**Mean nearest-neighbour distance, minimum direct gap and density of crystals of space group I4/m**

Below, the mean nearest-neighbour distance, minimum direct gap and density of 9 crystals of space group I4/m are shown. These values were obtained from WC calculations in SIESTA.

```
crystal    mean nearest-neighbour distance (Å)  minimum direct gap (eV)  density (g/cm³)
HfO2                                      1.98                     4.55              8.4
Sr2HfPbO6                                 2.18                     2.06              7.7
Sr2HfSnO6                                 2.17                     3.95              7.0
Sr2HfTiO6                                 2.10                     2.74              6.5
Sr2ZrTiO6                                 2.10                     2.66              5.3
Sr2ScNbO6                                 2.12                     2.99              5.2
ZrO2                                      2.00                     4.18              4.8
Ca2ZrTiO6                                 2.06                     2.86              4.3
Li2LuCl5                                  2.42                     4.55              3.4
```

Of these crystals, 5 contain strontium. Their mean minimum direct gap is 2.88 eV. For the others, it is 4.04 eV. In this table, no clear relation is seen between density and minimum direct gap. The calculations leave open whether all of these crystals can be made. Some are known only on paper.